Computed effective electron mass and band gap of sheets that contain gallium

This table gives the effective electron mass and band gap of 6 sheets that contain gallium. The values come from PBE+D3(BJ) calculations run in VASP. The crystal structures had been relaxed with PBE before these calculations.

```
crystal      electron mass (mₑ)  band gap (eV)
Al5Ga2InSe8               0.536           2.05
Al2GaInSe4                0.469           2.02
Ga2SeS                    0.192           2.01
Al3GaSe4                  0.483           2.01
AlGaIn2Se4                0.194           1.59
GaIn3Se4                  0.173           1.42
```

The largest value of the effective electron mass is 0.536 mₑ, for Al5Ga2InSe8. The smallest is 0.173 mₑ, for GaIn3Se4. A larger band gap tends to go with a larger effective electron mass. The rule does not hold for every pair. Against the trend, the effective electron mass of Al2GaInSe4 is smaller than that of Al3GaSe4, at 0.469 mₑ against 0.483 mₑ. This holds although the band gap of Al2GaInSe4 is larger, at 2.02 eV against 2.01 eV.